**Surface energy and mean nearest-neighbour distance calculated for films with (001) faces that contain oxygen**

Using Quantum ESPRESSO with PBE, we calculated the surface energy and mean nearest-neighbour distance of 19 films with (001) faces that contain oxygen. The table summarizes the values.

| crystal | crystal structure | film | surface energy (J/m²) | mean nearest-neighbour distance (Å) |
|---|---|---|---|---|
| CdO(001) | rock salt | 9.6 Å | 0.544 | 2.379 |
| Y2HfO5(001) | Cmcm | 16.3 Å | 1.242 | 2.105 |
| CaSnO3(001) | Pnma | 5.6 Å | 1.014 | 2.079 |
| HfO2(001) | rutile | 4.8 Å | 2.235 | 2.006 |
| ZrO2(001) | P2_1/c | 8.0 Å | 1.129 | 2.005 |
| LaNbO4(001) | I4_1/a | 5.9 Å | 0.588 | 1.951 |
| LaAsO3(001) | P2_1/m | 12.1 Å | 0.436 | 1.948 |
| TiO2(001) | I4_1/amd | 7.3 Å | 1.042 | 1.943 |
| ScTaO4(001) | P2/c | 10.3 Å | 1.251 | 1.941 |
| LuNbO4(001) | P2/c | 7.8 Å | 0.860 | 1.935 |
| IrO2(001) | rutile | 6.4 Å | 2.230 | 1.917 |
| SrMoO4(001) | I4_1/a | 9.1 Å | 0.377 | 1.915 |
| LuTaO4(001) | P2/c | 5.2 Å | 1.184 | 1.909 |
| RuO2(001) | rutile | 9.4 Å | 1.613 | 1.906 |
| CaWO4(001) | I4_1/a | 5.8 Å | 0.377 | 1.890 |
| SnSiO4(001) | P-42_1m | 11.9 Å | 2.313 | 1.865 |
| GeO2(001) | Pa-3 | 7.1 Å | 1.139 | 1.830 |
| SiO2(001) | P4_12_12 | 7.1 Å | 1.879 | 1.588 |
| SrCO3(001) | Pnma | 12.8 Å | 0.556 | 1.547 |

There is no clear connection between the surface energy and the mean nearest-neighbour distance of these crystals.